For 11 crystals that contain mercury, the minimum direct gaps given here come from LDA calculations run in GPAW. Before these calculations, all structures had been relaxed with PBE+D3(BJ). The formula alone fixes the mean atomic mass, so this column is not a computed result.

```
crystal    structure  minimum direct gap (eV)  mean atomic mass (u)
TiHgCl2O2       Pmm2                     1.74                  58.6
Hg2SiO4         Fddd                     1.33                  70.5
ZnHg2S3           C2                     1.27                  93.8
HgO           P3_221                     1.27                 108.3
CdHg3Br8       P-42m                     1.30                 112.8
HgS           P3_221                     1.21                 116.3
ZnHg2Se3          C2                     0.76                 117.2
MgHgI4        P2_1/m                     1.43                 122.1
Hg3AsSe4I     P6_3mc                     1.09                 124.4
ZnHg2Te3          C2                     0.67                 141.6
HgTe          P3_221                     0.56                 164.1
```

- The minimum direct gap ranges from 0.56 eV for HgTe to 1.74 eV for TiHgCl2O2.
- Where the minimum direct gap is larger, the mean atomic mass is mostly lower.
- MgHgI4 and ZnHg2S3 go against this tendency: MgHgI4 has the larger minimum direct gap (1.43 eV against 1.27 eV), yet its mean atomic mass is higher (122.1 u against 93.8 u).
- Averaged over the 3 crystals that contain oxygen, the minimum direct gap is 1.45 eV, compared with 1.04 eV for the rest.